Table of effective electron masses for crystals of space group C2

The values of effective electron masses in this table are calculated, not measured. They come from SCAN runs in VASP for 6 crystals of space group C2. Before these calculations, each structure had been relaxed with PBE. The column of mean atomic mass comes from the formula, not from the calculations.

```
crystal     mean atomic mass (u)  electron mass (mₑ)
Au2AsPO8                      52                2.98
Si4GeSnO12                    28                0.60
AlInN2O8                      25                0.62
Au2BiAsO8                     67                1.43
Si2GeO6                       25                0.53
Si2SnCO8                      26                0.66
```

The effective electron mass is largest for Au2AsPO8, with 2.98 mₑ. It is smallest for Si2GeO6, with 0.53 mₑ. In this table, the mean atomic mass tends to be higher where the effective electron mass is larger. Au2AsPO8 has a larger effective electron mass than Au2BiAsO8, at 2.98 mₑ against 1.43 mₑ. Yet its mean atomic mass is lower, at 52 u against 67 u. The 3 crystals that contain silicon have a mean effective electron mass of 0.60 mₑ. The others have a mean of 1.68 mₑ.